## Calculated elastic constant C12 and volume per atom of crystals of three elements

We calculated the elastic constant C12 and volume per atom for 13 crystals of three elements and collected the results in the table below. The method was PBEsol, and the program was VASP 6.6.1.

```
crystal     structure  C12 (GPa)  volume per atom (Å³)
K4CdBi2          R-3m        6.7                45.741
GaCo2Re       Heusler      241.4                12.232
NaSbTe2          R-3m       17.9                30.878
KAgO           I4/mmm       28.2                21.619
TaIrGe   half-Heusler      177.7                17.666
AlFe2Co        P4/mmm      106.0                11.327
Rb2MgF4        I4/mmm       29.9                16.065
SrWS4          I4_1/a       30.5                25.356
Y3MgO           Pm-3m       43.6                21.810
NiCu2Pt        I4/mmm      196.5                12.099
HfV2C3          P-3m1      161.5                 9.864
CsMgBi         P4/nmm        5.8                37.386
CaY2Se4        spinel       49.4                29.846
```

When we sorted the crystals by volume per atom, the elastic constant C12 mostly went the other way: where the volume per atom was larger, the elastic constant C12 was usually lower. The trend did not hold for every pair. GaCo2Re had the larger volume per atom (12.232 Å³ against 9.864 Å³), yet its elastic constant C12 (241.4 GPa) was higher than that of HfV2C3 (161.5 GPa).

Looking down the elastic constant C12 column, we found the largest value for GaCo2Re (241.4 GPa) and the smallest for CsMgBi (5.8 GPa). The 3 crystals that contain magnesium had a mean elastic constant C12 of 26.4 GPa. For the other crystals the mean was 101.6 GPa.